# Volume per atom, Young's modulus and longitudinal speed of sound across crystals of space group R-3

The 15 crystals of space group R-3 in the table below are compared by their volume per atom, Young's modulus and longitudinal speed of sound. Every entry is a calculated value, obtained with SevenNet-0 as implemented in SevenNet 0.13.0.

| crystal | volume per atom (Å³) | Young's modulus (GPa) | longitudinal speed of sound (km/s) |
|---|---|---|---|
| ScAl3O6 | 9.50 | 272.45 | 9.52 |
| MgSiO3 | 9.08 | 274.36 | 9.45 |
| Sc2O3 | 12.58 | 186.92 | 8.03 |
| Na2NbSbO6 | 12.19 | 181.55 | 6.85 |
| MgCuO3 | 9.99 | 128.45 | 6.66 |
| MnNiO3 | 9.93 | 161.62 | 6.50 |
| MgCoO3 | 9.68 | 122.30 | 6.35 |
| CaSnO3 | 13.86 | 137.26 | 6.21 |
| AlIn3O6 | 12.11 | 158.00 | 6.15 |
| MgHfO3 | 11.71 | 177.50 | 5.77 |
| La2AlRuO6 | 12.02 | 114.18 | 5.75 |
| HfZnO3 | 11.86 | 91.87 | 4.94 |
| Ta6Nb | 18.30 | 31.59 | 3.69 |
| Hf3Au4 | 19.43 | 53.96 | 3.31 |
| CaMg3Te8 | 31.43 | 18.23 | 2.98 |

There is a general tendency for the Young's modulus to be higher where the longitudinal speed of sound is higher. One departure from the rule concerns MgCuO3 and MgHfO3. Although MgCuO3 has the higher longitudinal speed of sound (6.66 km/s, compared with 5.77 km/s), its Young's modulus of 128.45 GPa is lower than the 177.50 GPa of MgHfO3. Separating out the 12 crystals that contain oxygen gives an average longitudinal speed of sound of 6.85 km/s for this group and 3.33 km/s for all others.